## Volume per atom, minimum direct gap and maximum zone-centre phonon frequency without LO shift across crystals that contain aluminium

What follows is a table of 8 crystals that contain aluminium, each given with its volume per atom, minimum direct gap and maximum zone-centre phonon frequency without LO shift. None of these figures was measured: they come from calculations with r2SCAN, carried out in GPAW 26.7.0.

```json
[
  {"crystal": "AlGa2SbAs2", "structure": "P3m1", "volume per atom (Å³)": 24.977, "minimum direct gap (eV)": 0.315, "max. phonon at Γ, no LO shift (cm⁻¹)": 335},
  {"crystal": "AlGaIn2Sb4", "structure": "Amm2", "volume per atom (Å³)": 31.821, "minimum direct gap (eV)": 0.293, "max. phonon at Γ, no LO shift (cm⁻¹)": 305},
  {"crystal": "AlGa3Sb4", "structure": "P3m1", "volume per atom (Å³)": 28.860, "minimum direct gap (eV)": 0.495, "max. phonon at Γ, no LO shift (cm⁻¹)": 325},
  {"crystal": "AlAuTe2", "structure": "I-42d", "volume per atom (Å³)": 30.000, "minimum direct gap (eV)": 0.756, "max. phonon at Γ, no LO shift (cm⁻¹)": 312},
  {"crystal": "AlGa3SbP3", "structure": "R3m", "volume per atom (Å³)": 22.473, "minimum direct gap (eV)": 0.900, "max. phonon at Γ, no LO shift (cm⁻¹)": 406},
  {"crystal": "AlGaIn2As4", "structure": "P-4m2", "volume per atom (Å³)": 25.488, "minimum direct gap (eV)": 0.743, "max. phonon at Γ, no LO shift (cm⁻¹)": 361},
  {"crystal": "Ga3AlAs4", "structure": "P-43m", "volume per atom (Å³)": 22.912, "minimum direct gap (eV)": 1.300, "max. phonon at Γ, no LO shift (cm⁻¹)": 360},
  {"crystal": "AlGaSbP", "structure": "Pmm2", "volume per atom (Å³)": 24.552, "minimum direct gap (eV)": 0.759, "max. phonon at Γ, no LO shift (cm⁻¹)": 398}
]
```

Of all the entries, AlGaIn2Sb4 shows the largest volume per atom and AlGa3SbP3 the smallest: 31.821 Å³ against 22.473 Å³. The table points to an inverse tendency: the maximum zone-centre phonon frequency without LO shift mostly declines as the volume per atom grows. The trend fails for AlGaIn2As4 against AlGa2SbAs2: AlGaIn2As4 leads in volume per atom (25.488 Å³ against 24.977 Å³), but its maximum zone-centre phonon frequency without LO shift is higher (361 cm⁻¹ against 335 cm⁻¹). These calculations do not reveal whether each crystal can be made in practice. Some of the structures considered here are purely hypothetical.